The table below lists the surface energy and mean nearest-neighbour distance of 6 films that contain cadmium, as calculated with CHGNet 0.3.0+D3(BJ) in the chgnet package.

```
crystal         crystal structure   film  surface energy (J/m²)  mean nearest-neighbour distance (Å)
MgZn2CdO4(010)               Amm2  4.0 Å                  2.176                               1.9694
Cd2SnO4(010)                 Pbam  5.0 Å                  0.952                               2.1085
CdZnS2(11-20)                P3m1  8.0 Å                  0.445                               2.3488
CdS(10-10)               wurtzite  7.1 Å                  0.396                               2.4927
CdS2(001)                    Pa-3  6.3 Å                  0.357                               2.2850
CdSe2O5(001)                 C2/c  7.8 Å                  0.307                               1.7813
```

Within this table, the surface energy and the mean nearest-neighbour distance show no clear relation to each other.